What follows is a table of 6 point defects in crystals that contain silicon with their maximum shift of a host atom and outward shift of the neighbours. None of the values is measured. All were calculated at the CHGNet 0.3.0+D3(BJ) level using the chgnet package.

| crystal | crystal structure | defect | max. shift of a host atom (Å) | mean outward shift of neighbours (Å) |
|---|---|---|---|---|
| ZnSiO3 | R32 | O vacancy (2-fold site), cell of 39 atoms | 0.29 | 0.29 |
| NaLiSiH6 | F-43m | H vacancy, cell of 35 atoms | 0.21 | 0.21 |
| Si2CO6 | C2 | Si-on-C antisite, cell of 36 atoms | 0.22 | 0.21 |
| ZrHfSi2O8 | I-4m2 | Zr-on-Hf antisite, cell of 48 atoms | 0.02 | 0.02 |
| SiGe5N8 | Pm | N vacancy (site 3 of 8), cell of 27 atoms | 0.03 | 0.01 |
| BaTlSiH | P3m1 | Si vacancy, cell of 35 atoms | 0.73 | -0.21 |

In this set, the maximum shift of a host atom does not follow the outward shift of the neighbours in any recognisable way. The largest outward shift of the neighbours in the table belongs to the O vacancy in ZnSiO3, at 0.29 Å, and the smallest to the Si vacancy in BaTlSiH, at -0.21 Å.